The table lists 7 crystals that contain cobalt with their bulk modulus, mean nearest-neighbour distance and Young's modulus. All values were calculated with EAM in LAMMPS 22 Jul 2025.

| crystal | structure | bulk modulus (GPa) | mean nearest-neighbour distance (Å) | Young's modulus (GPa) |
|---|---|---|---|---|
| CoCuPt2 | P2/m | 212.7 | 2.6146 | 162.14 |
| Fe4CoNi3 | R3m | 144.4 | 2.5118 | 131.56 |
| Fe3Co2Ni3 | Pm | 149.4 | 2.4973 | 139.99 |
| Co2Ni3Cu | Cm | 162.6 | 2.4903 | 183.54 |
| CoCu | Cmmm | 139.6 | 2.4766 | 160.10 |
| AlFe2Co3 | P-3m1 | 163.2 | 2.4346 | 174.08 |
| Al8Co3Ni | Pm-3m | 115.6 | 2.4342 | 111.94 |

CoCuPt2 has the highest bulk modulus in the table, at 212.7 GPa. Al8Co3Ni has the lowest bulk modulus, at 115.6 GPa. Crystals with a higher Young's modulus tend to have a higher bulk modulus as well. The rule is not strict. Co2Ni3Cu and CoCuPt2 break the pattern. With 183.54 GPa against 162.14 GPa, Co2Ni3Cu has the higher Young's modulus. Its bulk modulus of 162.6 GPa is lower than the 212.7 GPa of CoCuPt2. CoCuPt2 and CoCu have almost the same Young's modulus: 162.14 GPa and 160.10 GPa. Their bulk modulus differs clearly, 212.7 GPa against 139.6 GPa. Take the averages. The 4 crystals that contain nickel come to 143.0 GPa in bulk modulus, and the rest to 171.8 GPa.